**Computed ionisation energy, minimum direct gap and electron affinity of films with (100) faces that contain oxygen**

Each row holds one of 6 films with (100) faces that contain oxygen. The columns give the ionisation energy, minimum direct gap and electron affinity, calculated with WC in Quantum ESPRESSO 7.5. The crystal structures had been relaxed with PBE before these calculations.

| crystal | crystal structure | film | ionisation energy (eV) | minimum direct gap (eV) | electron affinity (eV) |
|---|---|---|---|---|---|
| ZrO2(100) | – | 9 Å, Zr at the surface | 5.093 | 3.1 | 2.190 |
| Zr3Hf2O10(100) | – | 9 Å, Hf at the surface | 5.095 | 3.3 | 2.000 |
| Zr3Sn2O10(100) | – | 9 Å, Sn at the surface | 5.806 | 0.8 | 5.229 |
| Zr3Ti2O10(100) | – | 9 Å, Ti at the surface | 6.016 | 1.7 | 4.330 |
| TiSiO4(100) | Cmmm | 9.4 Å | 7.484 | 0.7 | 6.815 |
| GeO2(100) | rutile | 11.2 Å | 8.306 | 1.7 | 6.609 |

Among these crystals, the electron affinity is largest for TiSiO4(100) (6.815 eV). It is smallest for Zr3Hf2O10(100) (2.000 eV). A larger electron affinity tends to go with a smaller minimum direct gap. The rule does not hold for every pair. Against the trend, the minimum direct gap of GeO2(100) is larger than that of Zr3Sn2O10(100), at 1.7 eV against 0.8 eV. This holds although the electron affinity of GeO2(100) is larger, at 6.609 eV against 5.229 eV.